### Results for crystals of space group P3m1: effective hole mass, effective electron mass and minimum direct gap

Each row gives the calculated effective hole mass, effective electron mass and minimum direct gap for one of 14 crystals of space group P3m1. The calculations used GLLB-SC, run in GPAW 26.7.0. Prior to the calculations, each structure was relaxed using PBE.

```
crystal,hole mass (mₑ),electron mass (mₑ),minimum direct gap (eV)
Ge3TeSeS,0.31,0.29,0.982
Mg2Zn2SeS3,0.49,0.23,3.106
AlGaInP3,0.29,0.14,1.818
ZnBeCdTe3,0.29,0.12,1.801
Si4SnC5,0.59,0.38,3.149
Si7PbC8,0.64,0.46,1.042
Al5GaN6,0.81,0.32,5.227
GaInN2,0.23,0.08,0.854
MgZn5O6,0.91,0.28,2.625
BeCd2SeS2,0.47,0.19,2.082
Zn2TeSe,0.24,0.11,0.962
YAl5N6,1.40,0.42,4.673
Zn3CdS4,0.57,0.19,2.805
Pb8Te3Se4S,0.97,0.42,1.835
```

- The minimum direct gap ranges from 0.854 eV for GaInN2 to 5.227 eV for Al5GaN6.
- The effective hole mass and the minimum direct gap broadly increase together across the table.
- Compare Si7PbC8 and BeCd2SeS2. The effective hole mass is larger for Si7PbC8 (0.64 mₑ) than for BeCd2SeS2 (0.47 mₑ), while the minimum direct gap is smaller for Si7PbC8 (1.042 eV) than for BeCd2SeS2 (2.082 eV).
- The 3 crystals that contain aluminium have a mean minimum direct gap of 3.906 eV, against 1.931 eV for the others.